The mean nearest-neighbour distance and formation energy listed here for 11 crystals that contain vanadium are calculated values. We obtained them with r2SCAN in VASP.

| crystal | structure | mean nearest-neighbour distance (Å) | formation energy (eV/atom) |
|---|---|---|---|
| CaNbVO6 | P-1 | 1.8415 | -3.00 |
| V4N5 | I4/m | 1.9593 | -1.16 |
| TiVN2 | P4/mmm | 2.0852 | -1.57 |
| HfVO4 | P4/mmm | 2.0992 | -3.04 |
| VWC2 | Pmm2 | 2.1490 | -0.16 |
| TaVWN3 | Amm2 | 2.1515 | -0.97 |
| TaNb4VN6 | Amm2 | 2.1698 | -1.31 |
| Ti2NbVSi4 | Pmmm | 2.5460 | -0.42 |
| VRh | P4/mmm | 2.6471 | -0.40 |
| ZrHfV4 | Pmma | 2.6515 | 0.06 |
| Hf2TiVMo8 | P-4m2 | 2.7770 | 0.01 |

The highest formation energy here is that of ZrHfV4, 0.06 eV/atom, and the lowest is that of HfVO4, -3.04 eV/atom. Across the table, a larger mean nearest-neighbour distance tends to go with a higher formation energy. HfVO4 and V4N5 are an example where the tendency fails: the mean nearest-neighbour distance of HfVO4 is larger (2.0992 Å against 1.9593 Å), and still its formation energy, -3.04 eV/atom, is lower than the -1.16 eV/atom found for V4N5. Likewise, the mean nearest-neighbour distance of TaNb4VN6 (2.1698 Å) is larger than the mean nearest-neighbour distance of VWC2 (2.1490 Å), whereas the formation energy of TaNb4VN6 (-1.31 eV/atom) is lower than that of VWC2 (-0.16 eV/atom). Compare TiVN2 and HfVO4. Their mean nearest-neighbour distances, 2.0852 Å and 2.0992 Å, are close, while their formation energies are not: -1.57 eV/atom for TiVN2, -3.04 eV/atom for HfVO4.